## The elastic constant C11, Poisson's ratio and minimum optical phonon frequency of crystals of space group P3m1 that contain oxygen

Here are 9 crystals of space group P3m1 that contain oxygen with their elastic constant C11, Poisson's ratio and minimum optical phonon frequency. Every value comes from a MACE-MPA-0+D3(BJ) calculation run in MACE.

| crystal | C11 (GPa) | Poisson's ratio | min. optical phonon at Γ (cm⁻¹) |
|---|---|---|---|
| YGaO3 | 230.45 | 0.34 | 103.18 |
| La5YO9 | 192.25 | 0.37 | 50.22 |
| Mg3Zn2CdO6 | 174.26 | 0.36 | 41.34 |
| ScInO3 | 224.98 | 0.31 | 65.31 |
| Ba2SrTi3O9 | 272.44 | 0.27 | 100.71 |
| ScGaO3 | 283.81 | 0.25 | 96.14 |
| GePbCO | 166.76 | 0.38 | 54.41 |
| MgZnCdO3 | 158.50 | 0.38 | 50.02 |
| LuYO3 | 276.35 | 0.34 | 115.97 |

No crystal in the table exceeds the minimum optical phonon frequency of LuYO3, at 115.97 cm⁻¹, and none falls below that of Mg3Zn2CdO6, at 41.34 cm⁻¹. The elastic constant C11 generally follows the minimum optical phonon frequency. Crystals with a higher minimum optical phonon frequency mostly show a higher elastic constant C11, even if not all of them do. Compare YGaO3 with ScGaO3. YGaO3 has a higher minimum optical phonon frequency, 103.18 cm⁻¹ against 96.14 cm⁻¹, and still its elastic constant C11, at 230.45 GPa, is lower than that of ScGaO3, at 283.81 GPa.